For 7 crystals that contain zirconium, the volume per atom, density, density of states near the Fermi level and Fermi velocity were calculated with PBE using VASP, and the values are given below.

```
crystal             volume per atom (Å³)  density (g/cm³)  DOS within 0.2 eV of the Fermi level (states/eV per atom)  mean Fermi velocity (×10⁵ m/s)
ZrWC2 (R-3m)                        11.6           10.740                                                       0.29                             5.9
ZrNbCu2 (Amm2)                      16.4            7.886                                                       0.98                             1.9
ZrSi2 (I4/mmm)                      16.5            4.938                                                       0.81                             4.6
ZrInFeAu (P4mm)                     18.4           10.371                                                       0.51                             3.9
ZrNbAg2 (Amm2)                      18.9            8.800                                                       1.00                             3.0
Zr3Mn (P4/mmm)                      19.6            6.964                                                       1.32                             3.0
Zr3Ag (Cu3Au type)                  21.4            7.392                                                       1.37                             2.7
```

For Zr3Ag a volume per atom of 21.4 Å³ was obtained, the largest in the set, and for ZrWC2 one of 11.6 Å³, the smallest. A tendency is seen for the density of states near the Fermi level to rise with the volume per atom: a larger volume per atom mostly goes with a higher density of states near the Fermi level. Against the trend, a larger volume per atom is found for ZrInFeAu than for ZrNbCu2 (18.4 Å³ and 16.4 Å³), whereas the density of states near the Fermi level of ZrInFeAu is lower: 0.51 states/eV per atom, compared with 0.98 states/eV per atom.